Calculated distance to the site's neighbours and change in volume per atom for point defects in crystals that contain oxygen

For 14 point defects in crystals that contain oxygen, the distance to the site's neighbours and change in volume per atom given here were computed at the PBE level using VASP 6.6.1.

```
crystal	crystal structure	defect	mean distance to neighbours (Å)	change in volume (%)
AlBO3	R-3c	16.7% P	1.837	18.4
Ba2ZrSnO6	P4/mmm	V-doped, cell of 40 atoms	2.003	-1.5
Na3BrO	Pm-3m	14.3% S	3.137	-1.0
Li2NbBiO6	R-3	W-doped, cell of 40 atoms	1.939	0.8
Ta3VO10	Pm	10% Cl	2.446	2.6
InBO3	R-3c	25% Si	1.598	7.0
AlGaO3	C2/m	16.7% N	2.011	2.5
SiGeO4	Cmmm	F-doped, cell of 24 atoms	2.031	4.0
Cu2O	Pn-3m	25% N	1.828	-1.2
RuWO4	Cmmm	12.5% N, −2% biaxial strain in the (010) plane	1.902	0.0
SrBe3O4	P-62c	K-doped, cell of 48 atoms	2.918	0.4
LuTaO4	C2/c	Ca-doped, cell of 24 atoms	2.423	2.0
Cu2H2SO	Pm	As-doped, +0.8% biaxial strain in the (001) plane, cell of 24 atoms	1.561	1.2
Ba2MgReO6	Fm-3m	4.17% N	2.005	0.3
```

In this set of crystals, the distance to the site's neighbours shows no clear dependence on the change in volume per atom. Of all entries, Na3BrO with 14.3% S shows the largest distance to the site's neighbours (3.137 Å). At the other end stands As-doped Cu2H2SO, with 1.561 Å.